# Density and volume per atom of crystals that contain selenium from calculation

Calculations with LDA+SOC in VASP supplied the density and volume per atom shown here for 9 crystals that contain selenium. Only the formula is needed for the mean atomic mass, so it is not a result of the calculations.

| crystal | structure | mean atomic mass (u) | density (g/cm³) | volume per atom (Å³) |
|---|---|---|---|---|
| PbSe | rock salt | 143 | 8.63 | 27.53 |
| BaSe | rock salt | 108 | 5.26 | 34.13 |
| SnSe | rock salt | 99 | 6.40 | 25.66 |
| CdSe | zinc blende | 96 | 5.81 | 27.37 |
| SnSe2 | CdI2 type | 92 | 6.21 | 24.65 |
| SrSe | rock salt | 83 | 4.79 | 28.86 |
| MgZnSe2 | P3m1 | 62 | 4.37 | 23.53 |
| MgBeSe2 | P3m1 | 48 | 3.82 | 20.77 |
| Li2Se | antifluorite | 31 | 3.04 | 16.89 |

At 34.13 Å³, the volume per atom of BaSe is the largest listed. Li2Se sits at the other end with 16.89 Å³. As a rule, though not always, the entries with a larger volume per atom also show a higher mean atomic mass. SrSe and SnSe run against this tendency: SrSe has the larger volume per atom of the two (28.86 Å³ against 25.66 Å³), yet its mean atomic mass is lower (83 u against 99 u).